We calculate net spin moments per atom for 19 crystals that contain oxygen with vdW-DF, running SIESTA, and list the results below. We take structures that were relaxed beforehand with PBEsol, not with the method of these calculations. The column of mean atomic mass comes from the chemical formula alone.

| crystal | mean atomic mass (u) | net moment per atom (μB) |
|---|---|---|
| Sr2Cu3Br2O4 (I4/mmm) | 53.61 | 0.00 |
| ZnNi3O4 (R-3m) | 38.18 | 0.00 |
| LiCr4AsO8 (I-4m2) | 29.85 | 0.00 |
| NaVO2 (C2/m) | 26.48 | 0.00 |
| NiO (R-3m) | 37.35 | 0.00 |
| MgZnCu2O4 (Pm) | 35.10 | 0.03 |
| La3TiAl2O9 (P4/mmm) | 44.17 | 0.05 |
| ZrHf2V2O10 (R3m) | 47.34 | 0.13 |
| CaNi4O8 (R-3m) | 30.99 | 0.14 |
| La3Al2FeO9 (P4/mmm) | 44.70 | 0.15 |
| TiVO4 (Cmmm) | 27.13 | 0.17 |
| NiAgO2 (P6_3/mmc) | 49.64 | 0.23 |
| VSO (Pmn2_1) | 33.00 | 0.27 |
| TaVO4 (Cmmm) | 49.31 | 0.33 |
| Li2FeO3 (C2/m) | 19.62 | 0.33 |
| KYCo2O6 (P4/mmm) | 34.19 | 0.34 |
| CaV4O8 (R-3m) | 28.60 | 0.43 |
| KLaCo2O6 (P4/mmm) | 39.19 | 0.46 |
| MnAgO2 (P6_3/mmc) | 48.70 | 0.99 |

We find no clear link between the mean atomic mass and the net spin moment per atom for these crystals.